## Effective hole mass and band gap of sheets that contain sulfur

Calculated values only: effective hole mass and band gap of 6 sheets that contain sulfur, obtained with SIESTA at the optB88-vdW level. All calculations start from structures relaxed with r2SCAN+D3(BJ).

<table>
<tr><th>crystal</th><th>form</th><th>hole mass (mₑ)</th><th>band gap (eV)</th></tr>
<tr><td>GaInS2</td><td>4 layers</td><td>4.0</td><td>0.83</td></tr>
<tr><td>HfSeS</td><td>2 layers</td><td>0.2</td><td>0.85</td></tr>
<tr><td>Sn2Se3S</td><td>single layer</td><td>0.4</td><td>0.98</td></tr>
<tr><td>Mo2SeS3</td><td>2 layers</td><td>1.0</td><td>1.02</td></tr>
<tr><td>WMoSe3S</td><td>2 layers</td><td>1.3</td><td>1.26</td></tr>
<tr><td>Pt2Sn2SeS7</td><td>single layer</td><td>0.6</td><td>1.61</td></tr>
</table>

Within this set, the band gap cannot be read off from the effective hole mass. Between HfSeS (0.2 mₑ) and GaInS2 (4.0 mₑ) lies the whole spread of effective hole mass in this table.